Calculated band gaps for crystals of space group R32

The table lists band gaps for 13 crystals of space group R32, calculated at the PBE level with CP2K 2026.2. The crystal structures were relaxed beforehand with PBEsol. Unlike the other columns, the mean atomic mass follows directly from the formula.

```
crystal    band gap (eV)  mean atomic mass (u)
Au5As               0.00                   177
Hf3W3Sb2            0.00                   166
In7Te10             0.97                   122
Hf3Nb3Si2           0.00                   109
Pd6TeSe5            0.00                    97
Zr3Ti2Al            0.00                    66
CrMo2N3             0.00                    48
LaYAl2S6            1.36                    47
BaZrGa2O6           2.63                    46
SrZrGa2O6           3.22                    41
CaHfAl2O6           4.03                    37
CaZrGa2O6           3.53                    37
YScAl2O6            4.07                    28
```

The band gap decreases steadily through CaZrGa2O6 3.53 eV, SrZrGa2O6 3.22 eV, BaZrGa2O6 2.63 eV, where a single element descends its group. The band gap tends to run against the mean atomic mass: a higher mean atomic mass usually comes with a smaller band gap. The tendency does not hold for In7Te10 and CrMo2N3. With a higher mean atomic mass (122 u against 48 u), In7Te10 still has a larger band gap (0.97 eV against 0.00 eV). For the 5 crystals that contain oxygen, the mean band gap comes to 3.50 eV, while the other crystals give 0.29 eV.